The table lists the minimum direct gaps of 17 crystals that contain arsenic, calculated with HSE06@PBE in GPAW. The structures used here had been relaxed previously with a separate method, PBE+D3(BJ). The mean atomic mass given in the table derives from the formula alone.

| crystal | structure | mean atomic mass (u) | minimum direct gap (eV) |
|---|---|---|---|
| TaAsCl8 | P2 | 54 | 3.43 |
| Bi3As5O12 | P1 | 60 | 3.89 |
| TaAsF8 | Cmmm | 41 | 4.53 |
| GaB3AsN3 | Cm | 27 | 1.30 |
| As4P3Br3 | Cm | 63 | 0.90 |
| Si2AsP | Cm | 41 | 1.28 |
| AsI3 | R-3 | 114 | 2.77 |
| GaB3AsN3 | Pmm2 | 27 | 1.59 |
| As2Se3S11 | P-1 | 46 | 1.57 |
| SiAsCl | Ima2 | 46 | 1.84 |
| AuBiAsI | R3m | 152 | 1.04 |
| SbAsI3Cl3 | P3 | 85 | 3.34 |
| Al2B4AsN5 | Amm2 | 20 | 1.41 |
| AlB3As4 | Imm2 | 45 | 1.19 |
| As4P3Cl3 | Pc | 50 | 1.28 |
| AsPO4 | Pnma | 28 | 6.36 |
| As2Te3 | C2/m | 107 | 0.80 |

In this table the minimum direct gap and the mean atomic mass show no clear relation. The largest and smallest values of the minimum direct gap are those of AsPO4 (6.36 eV) and As2Te3 (0.80 eV).